# Computed mean nearest-neighbour distance, density and density of states near the Fermi level: crystals of space group P2/m

Listed below are 11 crystals of space group P2/m together with their mean nearest-neighbour distance, density and density of states near the Fermi level. All values were calculated with rev-vdW-DF2 using VASP 6.6.1.

```
crystal    mean nearest-neighbour distance (Å)  density (g/cm³)  DOS within 0.2 eV of the Fermi level (states/eV per atom)
TiCrS4                                  2.3601             3.58                                                       0.39
ZrTiTe4                                 2.8100             6.39                                                       0.38
PdSnSe4                                 2.5899             6.65                                                       0.26
PtSnTe2S2                               2.5577             7.01                                                       0.23
HfSnTe4                                 2.9010             7.04                                                       0.46
TaPtS4                                  2.4361             7.07                                                       0.56
ZrMoTe4                                 2.7954             7.23                                                       0.71
WSnTe4                                  2.7738             7.71                                                       0.52
TaCrTe4                                 2.7260             7.74                                                       0.41
PtReS4                                  2.3939             7.81                                                       0.55
Ta3Mo                                   2.7862            15.34                                                       1.07
```

Of all crystals in the table, TiCrS4 has the lowest density (3.58 g/cm³) and Ta3Mo the highest (15.34 g/cm³). In general, the density is higher where the density of states near the Fermi level is higher.

TiCrS4 and PtSnTe2S2 go against this. Although the density of states near the Fermi level of TiCrS4 (0.39 states/eV per atom) is higher than that of PtSnTe2S2 (0.23 states/eV per atom), a lower density is obtained for TiCrS4: 3.58 g/cm³ against 7.01 g/cm³. The mean density is 10.05 g/cm³ for the 3 crystals that contain tantalum and 6.68 g/cm³ for all others.